Computed bulk modulus and elastic constant C11 of selected crystals of four elements

The table below lists the bulk modulus and elastic constant C11 of 15 crystals of four elements, as calculated with PET-OMat-S in UPET.

| crystal | bulk modulus (GPa) | C11 (GPa) |
|---|---|---|
| Cs2TlAuI6 (P4/mmm) | 12.2 | 25 |
| Zn2Cd2Te3Se (P3m1) | 39.0 | 58 |
| MgSnTeSe (R3m) | 40.1 | 70 |
| GaAgHg2Se4 (I-42m) | 44.9 | 58 |
| Al3In2SbAs4 (R3m) | 54.4 | 98 |
| Mg3Cu3SeS5 (P3m1) | 62.0 | 85 |
| Ga2FeMoGe2 (P-4m2) | 111.7 | 123 |
| Ti3Nb3SnSb (R3) | 129.8 | 176 |
| Al4GaIn7N12 (P3m1) | 140.2 | 246 |
| CaAl2GeO6 (Fm-3m) | 149.6 | 232 |
| MnFe3Pd2Pt2 (P4mm) | 155.4 | 269 |
| In2Co3Ni3C2 (P-4m2) | 197.3 | 322 |
| FeNi3PtRu3 (P-4m2) | 214.0 | 313 |
| Hf2Nb2CrN5 (I4/mmm) | 241.7 | 386 |
| Ti2NbCN2 (I4mm) | 260.6 | 499 |

The highest elastic constant C11 in the table belongs to Ti2NbCN2 (499 GPa), the lowest to Cs2TlAuI6 (25 GPa). A tendency can be seen for the elastic constant C11 to be higher in those crystals whose bulk modulus is higher.

An exception is GaAgHg2Se4 compared with MgSnTeSe: its bulk modulus is higher, 44.9 GPa against 40.1 GPa, yet its elastic constant C11, 58 GPa, is lower than the 70 GPa of MgSnTeSe. For the subset of 3 crystals that contain nitrogen, the average elastic constant C11 amounts to 377 GPa, whereas the other crystals give an average of 152 GPa.